Table of surface energy, electron affinity and band gap for films that contain phosphorus

We calculated the surface energy, electron affinity and band gap of 12 films that contain phosphorus with HSE06, using VASP 6.6.1. The table collects the results.

```
crystal             crystal structure    film  surface energy (J/m²)  electron affinity (eV)  band gap (eV)
BaAgP(11-20)                 P6_3/mmc  11.1 Å                    0.8                     2.8            0.8
Sr2ZnBiP(010)                  P2_1/m   6.7 Å                    0.7                     2.9            1.2
Al4Sb2AsP(010)                     Cm  10.4 Å                    0.7                     4.3            1.3
MgZn2P2(11-20)                  P-3m1   5.9 Å                    0.9                     4.0            1.3
Al3Ga3Sb2As3P(010)                 Cm  12.3 Å                    0.6                     3.9            1.4
Ba4P2O(110)                      Cmce  16.2 Å                    0.5                     1.3            1.5
Al2Ga3SbP4(11-20)                 R3m   7.9 Å                    0.7                     4.0            1.5
SrZn2P2(11-20)                  P-3m1   8.1 Å                    0.7                     2.4            1.9
AlBPN(11-20)                     P3m1   7.9 Å                    1.4                     3.0            2.6
AlInP2(110)                     I-42d   4.0 Å                    0.7                     3.4            2.8
Ca2PN3(001)                      Cmce  16.8 Å                    1.2                     1.2            3.5
Ba2CuP2O8(001)                   C2/m  19.8 Å                    0.3                     3.2            3.6
```

The surface energy ranges from 0.3 J/m² for Ba2CuP2O8(001) up to 1.4 J/m² for AlBPN(11-20). Between the band gap and the surface energy there is no clear pattern here. The 3 crystals that contain barium have a mean surface energy of 0.5 J/m². The others average 0.8 J/m².